**Results for point defects in crystals that contain titanium, change in volume per atom, distance to the site's neighbours and gap between filled and empty levels**

Calculated here with r2SCAN in the unnamed plane-wave code: change in volume per atom, distance to the site's neighbours and gap between filled and empty levels of 10 point defects in crystals that contain titanium, one row per crystal.

```
crystal      crystal structure                      defect  change in volume (%)  mean distance to neighbours (Å)  gap between filled and empty levels (eV)
Ti3Ga                 P6_3/mmc  In-doped, cell of 24 atoms                   1.9                           2.8937                                       0.0
Ti4AlN3               P6_3/mmc                     4.17% C                   0.1                           2.1234                                       0.0
Ti4Co4SbAs3              P-43m  Ta-doped, cell of 24 atoms                   0.7                           2.4533                                       0.0
TiSiN2O                     Cc  Al-doped, cell of 30 atoms                   1.8                           1.8282                                       0.0
ZrTiPb2O6                 P4mm  Al-doped, cell of 30 atoms                  -0.1                           1.8087                                       0.0
SrTiO3        cubic perovskite   C-doped, cell of 40 atoms                   1.4                           2.0485                                       0.5
HfTiPb2O6                 I4mm  In-doped, cell of 40 atoms                   0.0                           2.6510                                       0.8
PbTiO3                    P4mm  Ge-doped, cell of 40 atoms                   0.3                           2.5704                                       1.9
TiO2                  I4_1/amd                    5.56% Pd                   0.3                           1.9813                                       2.0
BaTiO3                    Amm2                    12.5% Zr                   1.7                           2.0989                                       2.7
```

Those that contain oxygen, 7 in number, average a gap between filled and empty levels of 1.1 eV. For the other crystals the mean is 0.0 eV. Plotted against each other, gap between filled and empty levels and distance to the site's neighbours scatter without a clear trend in this set.